Lattice parameter a and band gap computed for crystals of space group I4/mmm that contain selenium

The table lists lattice parameter a and band gap for 7 crystals of space group I4/mmm that contain selenium, calculated with optB88-vdW in SIESTA 5.4.2.

| crystal | a (Å) | band gap (eV) |
|---|---|---|
| K6SeS2 | 5.279 | 2.213 |
| ZnPb2Se3 | 4.306 | 0.000 |
| ZnSn2Se3 | 4.237 | 0.000 |
| Li6SeS2 | 4.131 | 3.420 |
| Ca5Se4O | 4.105 | 1.920 |
| Cd3Se2S | 3.990 | 0.000 |
| Bi2SeO2 | 3.963 | 0.328 |

The largest lattice parameter a in the table belongs to K6SeS2 (5.279 Å), the smallest to Bi2SeO2 (3.963 Å). Lattice parameter a and band gap do not follow each other in any evident way here.